# Table of maximum zone-centre phonon frequency without LO shift and transverse speed of sound for crystals of space group Cmmm

We calculate the maximum zone-centre phonon frequency without LO shift and transverse speed of sound of 19 crystals of space group Cmmm. We use PET-OMAD-S and run the calculations in UPET. The table below shows the results.

```
crystal    max. phonon at Γ, no LO shift (cm⁻¹)  transverse speed of sound (km/s)
Si2GeSnO8                                 855.8                             5.050
ScAlGa2N4                                 650.8                             4.895
Ti3NbN4                                   619.2                             4.836
WMoSi4                                    419.6                             4.492
ScAlIn2N4                                 635.8                             4.047
Ti4Al3Si                                  337.5                             3.985
TaWO4                                     721.3                             3.396
TaSbO5                                   1019.0                             3.369
TiNbSi2                                   387.9                             3.247
NbAl                                      314.6                             3.087
VMo3                                      272.6                             2.951
AuRh3                                     237.8                             2.783
HfV2Si3                                   402.7                             2.736
TiMo3                                     257.8                             2.728
Hf2AlGa                                   314.7                             2.490
NbMo                                      235.0                             2.474
BaHfInGe2                                 239.3                             1.613
Ta3Nb                                     166.3                             1.246
TiTa                                      187.0                             1.202
```

Ta3Nb shows the lowest maximum zone-centre phonon frequency without LO shift, 166.3 cm⁻¹. TaSbO5 shows the highest, 1019.0 cm⁻¹. Crystals with a higher maximum zone-centre phonon frequency without LO shift mostly have a higher transverse speed of sound as well. An exception is TaSbO5 against Ti3NbN4: TaSbO5 has the higher maximum zone-centre phonon frequency without LO shift of the two (1019.0 cm⁻¹ against 619.2 cm⁻¹), yet its transverse speed of sound of 3.369 km/s is lower than that of Ti3NbN4 (4.836 km/s). The 3 crystals that contain oxygen have a mean maximum zone-centre phonon frequency without LO shift of 865.4 cm⁻¹. The others have a mean of 354.9 cm⁻¹.